Computed density of states near the Fermi level, work function and surface energy for films that contain scandium

Calculations with PBEsol in the unnamed plane-wave code provided the density of states near the Fermi level, work function and surface energy of the 9 films that contain scandium listed here.

| crystal | crystal structure | film | DOS within 0.2 eV of the Fermi level (states/eV per atom) | work function (eV) | surface energy (J/m²) |
|---|---|---|---|---|---|
| ScInTe2(10-10) | R-3m | 10.8 Å | 0.355 | 3.77 | 0.7 |
| Sc4GaPt3(11-20) | R-3m | 6.9 Å | 0.678 | 3.74 | 1.3 |
| Sc3RuC4(100) | Immm | 6.6 Å | 0.696 | 3.50 | 2.3 |
| ScVSn2(100) | Pmn2_1 | 6.4 Å | 0.712 | 3.77 | 0.9 |
| Sc5GeTe4(100) | I4/m | 4.6 Å | 0.815 | 3.58 | 0.8 |
| MgSc2N(11-20) | P6_3/mmc | 8.0 Å | 0.993 | 3.25 | 1.4 |
| YScSb(100) | P4/nmm | 8.6 Å | 1.216 | 3.51 | 1.3 |
| LiSc(100) | P4/nmm | 9.6 Å | 1.355 | 3.15 | 1.0 |
| LaScSb(100) | I4/mmm | 6.7 Å | 1.512 | 3.15 | 1.1 |

The density of states near the Fermi level ranges from 0.355 states/eV per atom for ScInTe2(10-10) to 1.512 states/eV per atom for LaScSb(100). As a tendency, the density of states near the Fermi level is lower for the crystals with a larger work function. The tendency fails for Sc5GeTe4(100) and Sc3RuC4(100). Although Sc5GeTe4(100) has the larger work function, 3.58 eV against 3.50 eV, its density of states near the Fermi level of 0.815 states/eV per atom is higher than the 0.696 states/eV per atom of Sc3RuC4(100). For Sc3RuC4(100) and YScSb(100), the work function is 3.50 eV and 3.51 eV, nearly the same, whereas the density of states near the Fermi level is 0.696 states/eV per atom and 1.216 states/eV per atom.